Calculated formation energy, mean nearest-neighbour distance and minimum optical phonon frequency of crystals that contain copper

For 12 crystals that contain copper we tabulate the formation energy, mean nearest-neighbour distance and minimum optical phonon frequency. These are computed results, obtained with SevenNet-l3i5 using SevenNet 0.13.0.

```
crystal             formation energy (eV/atom)  mean nearest-neighbour distance (Å)  min. optical phonon at Γ (cm⁻¹)
Li2Al3CuO6 (C2/m)                        -2.39                               1.9147                             -139
Cu3SeC (Pmmm)                             0.48                               2.1092                              -82
SrCuPbO4 (I4mm)                          -1.27                               2.1207                              -74
Cu4HN (P-43m)                             0.42                               1.6573                               20
ZnCd2CuO4 (P3m1)                         -0.91                               2.0484                               33
Ta2CuO6 (Cmmm)                           -2.24                               1.9662                               42
Sr2NiCuSb2 (P-6m2)                       -0.69                               2.8479                               45
InCu2Au (F-43m)                           0.00                               2.7552                               79
CuRu (WC type)                            0.30                               2.6626                               83
BaSrCuO3 (Imm2)                          -2.00                               2.1811                               96
CoNiCuPt (Pmmm)                          -0.07                               2.5766                               99
Cu3Pd (Cu3Au type)                       -0.11                               2.6278                              136
```

For the minimum optical phonon frequency, the extremes are Cu3Pd (136 cm⁻¹) and Li2Al3CuO6 (-139 cm⁻¹), the former being the highest and the latter the lowest. There is a tendency, rather than a strict rule, for a larger mean nearest-neighbour distance to accompany a higher minimum optical phonon frequency. One case running against this is Sr2NiCuSb2, whose mean nearest-neighbour distance (2.8479 Å) exceeds that of CoNiCuPt (2.5766 Å) while its minimum optical phonon frequency (45 cm⁻¹) is lower than that of CoNiCuPt (99 cm⁻¹). Negative entries in the phonon table are imaginary frequencies. Where they appear, the structure is not stable as given.